### Worked example: maximum zone-centre phonon frequency without LO shift, elastic constant C44 and transverse speed of sound of crystals that contain ruthenium

For this exercise, 11 crystals that contain ruthenium were calculated with MACE-MPA-0 in MACE 0.3.16, and the table gives their maximum zone-centre phonon frequency without LO shift, elastic constant C44 and transverse speed of sound.

```
crystal              max. phonon at Γ, no LO shift (cm⁻¹)  C44 (GPa)  transverse speed of sound (km/s)
Ba2HfRuO6 (Fm-3m)                                  728.67      80.11                               3.3
BaSr2Ru3O9 (P4/mmm)                                609.90      66.16                               3.0
Hf2RuC (P6_3/mmc)                                  456.96      51.74                               2.4
TiNbRu4 (F-43m)                                    313.13      63.95                               2.2
Ti3Ru2 (I4/mmm)                                    306.32      69.48                               3.4
LaRu3As2 (P6/mmm)                                  258.66      65.08                               2.8
Co2NiRu (P3m1)                                     249.56      84.94                               3.3
ZrCrRu2 (P4/mmm)                                   239.18      66.70                               2.6
NiAgRu6 (P-6m2)                                    232.12      90.50                               3.1
NiRu2 (P-3m1)                                      206.83     100.91                               3.5
Ta3GaRu2 (P4/mmm)                                  178.12      69.40                               2.3
```

The highest transverse speed of sound in the table is that of NiRu2, at 3.5 km/s. At the other end stands TiNbRu4, with 2.2 km/s. On the whole, a higher transverse speed of sound goes with a higher elastic constant C44 in this table. A case that runs against it is Ti3Ru2, whose transverse speed of sound of 3.4 km/s exceeds the 3.1 km/s of NiAgRu6, while its elastic constant C44 of 69.48 GPa is lower than the value for NiAgRu6, 90.50 GPa. Of the crystals in the table, 3 contain nickel. Their mean transverse speed of sound is 3.3 km/s, compared with 2.8 km/s for all the others.